The values in the table were not taken from experiment but calculated with PBE in VASP 6.6.1: they gave the lattice parameter a, effective electron mass, lattice parameter b and band gap of 6 crystals of space group Ibam that contain sulfur.

| crystal | a (Å) | electron mass (mₑ) | b (Å) | band gap (eV) |
|---|---|---|---|---|
| Na2ZnS2 | 6.4663 | 0.249 | 11.18 | 2.4 |
| Na2CdAu4S4 | 6.8305 | 0.362 | 10.23 | 1.5 |
| Cs2CdAu4S4 | 7.1566 | 0.486 | 11.55 | 2.1 |
| Sr2SCl2 | 7.7300 | 0.460 | 10.89 | 3.2 |
| Sr2SBr2 | 7.9464 | 0.384 | 11.62 | 3.1 |
| Sr2SI2 | 8.2667 | 0.333 | 12.62 | 3.1 |

As a rule, though not without exceptions, the crystals with the larger lattice parameter a were also those with the larger lattice parameter b. Comparing Na2CdAu4S4 with Na2ZnS2 gave a counterexample. The lattice parameter a of Na2CdAu4S4, 6.8305 Å, was larger than that of Na2ZnS2, 6.4663 Å, whereas its lattice parameter b, 10.23 Å, was smaller than the 11.18 Å found for Na2ZnS2. The largest lattice parameter b in the table belonged to Sr2SI2, at 12.62 Å, while Na2CdAu4S4 had the smallest lattice parameter b, at 10.23 Å. With only one element exchanged for its heavier group partner at each step, the lattice parameter b went up every time: Sr2SCl2 10.89 Å, Sr2SBr2 11.62 Å, Sr2SI2 12.62 Å. Averaged over the 3 crystals that contain strontium, the lattice parameter b was 11.71 Å. The remaining crystals averaged 10.99 Å.

With PBE, calculated band gaps tend to come out smaller than the measured values.